### Table: volume per atom, band gap and formation energy of crystals of space group Pnnm

The table below lists the volume per atom, band gap and formation energy of 7 crystals of space group Pnnm, all calculated with PBEsol in Quantum ESPRESSO 7.5.

```
crystal  volume per atom (Å³)  band gap (eV)  formation energy (eV/atom)
SrCl2                  32.505          5.268                     -2.5217
CN                      6.136          3.764                      0.1848
CdCl2                  24.407          2.583                     -1.1084
InSe                   25.323          0.249                     -0.4696
SiC                    10.809          0.149                      0.0927
CoSb2                  19.616          0.000                     -0.1884
TiAs2                  16.739          0.000                     -0.7114
```

At the top of the range for formation energy stood CN with 0.1848 eV/atom, and at the bottom stood SrCl2 with -2.5217 eV/atom. In most cases, a crystal with a higher formation energy showed a smaller volume per atom. One case ran the other way: InSe, with the higher formation energy (-0.4696 eV/atom against -1.1084 eV/atom for CdCl2), had a volume per atom of 25.323 Å³, larger than the 24.407 Å³ of CdCl2.